Crystals that contain sulfur: maximum atomic spin moment and density of states near the Fermi level

The maximum atomic spin moment and density of states near the Fermi level listed here for 11 crystals that contain sulfur are calculated values (r2SCAN, the unnamed code). Relaxation of the structures had been done earlier, with PBEsol. Unlike the other columns, the mean atomic mass is fixed by the formula alone.

```
crystal,structure,mean atomic mass (u),max. spin moment of an atom (μB),DOS within 0.2 eV of the Fermi level (states/eV per atom)
Rb2VCS,P-6m2,53.19,1.2,0.58
Na2VCS,P-6m2,28.20,1.0,0.55
GdS,rock salt,94.66,7.0,0.51
SrRuS3,Imma,56.97,1.1,0.49
VIn2CS,P-6m2,64.93,0.9,0.45
CaFeSO,P6_3mc,36.00,3.1,0.45
TiCr2S4,C2/m,40.01,2.7,0.41
ZnCoPb2S4,P4/mmm,83.37,1.7,0.39
Hf2TiS6,Immm,66.36,0.2,0.36
VTl2CS,P-6m2,100.75,1.0,0.17
MnCu2SnS4,I-42m,53.62,4.0,0.06
```

No crystal in the table exceeds GdS in maximum atomic spin moment (7.0 μB), and none falls below Hf2TiS6 (0.2 μB). A plot of maximum atomic spin moment against mean atomic mass for these crystals would show scatter rather than a trend. Crystals that contain vanadium (4 in the table) average 1.0 μB in maximum atomic spin moment, while the others average 2.8 μB.